For 12 crystals of space group F-43m, the shear modulus, mean nearest-neighbour distance and elastic constant C12 were calculated with PET-OMAD-S, using UPET, and are collected in the table.

```
crystal	shear modulus (GPa)	mean nearest-neighbour distance (Å)	C12 (GPa)
TaCuW2	36.4	2.7072	229
TaRuWMo	101.0	2.7166	208
NbAlAgRu	16.4	2.7185	174
TiAlAgRu	32.9	2.6734	159
Si7SnC8	146.3	1.9033	134
LiZnPtSn	23.5	2.7226	103
Li2ZnIr	29.0	2.5596	92
Be5Co	116.3	2.1424	76
Li2CdPt	12.4	2.7251	73
Li2AlRh	38.6	2.5689	71
Li2ZnGe	32.5	2.6299	41
Na2AuSn	16.3	3.0007	38
```

Of the listed crystals, Na2AuSn has the largest mean nearest-neighbour distance, at 3.0007 Å, and Si7SnC8 the smallest, at 1.9033 Å. Crystals with a higher shear modulus mostly have a smaller mean nearest-neighbour distance. One exception is given by TaRuWMo and Li2ZnIr, with values of shear modulus of 101.0 GPa and 29.0 GPa and values of mean nearest-neighbour distance of 2.7166 Å and 2.5596 Å. Here the crystal with the higher shear modulus, TaRuWMo, has the larger mean nearest-neighbour distance.